Calculated values of the maximum gap near the Fermi level and maximum atomic spin moment for 6 point defects in crystals that contain nitrogen are summarized below. The calculations used PBE as implemented in VASP 6.6.1. The geometries were taken from a preceding relaxation with PBEsol.

\begin{tabular}{lrrrr}
\hline
crystal & crystal structure & defect & max. gap near the Fermi level (eV) & max. spin moment of an atom (μB) \\
\hline
AlN & wurtzite & Al vacancy, cell of 35 atoms & 3.237 & 0.4 \\
Si3N4 & P6\_3/m & C-doped, cell of 28 atoms & 3.062 & 0.4 \\
BN & – & Si-doped, sheet, cell of 32 atoms & 2.487 & 0.3 \\
Ca2IN & R-3m & I vacancy, cell of 27 atoms & 1.521 & 0.0 \\
Si5GeN8 & R-3m & N interstitial, cell of 29 atoms & 0.552 & 0.4 \\
Ge3N4 & P6\_3/m & C-doped, cell of 28 atoms & 0.514 & 0.4 \\
\hline
\end{tabular}

The largest maximum gap near the Fermi level in the table belongs to the Al vacancy in AlN (3.237 eV), and the smallest to C-doped Ge3N4 (0.514 eV). The maximum atomic spin moment does not follow the maximum gap near the Fermi level in any evident way here.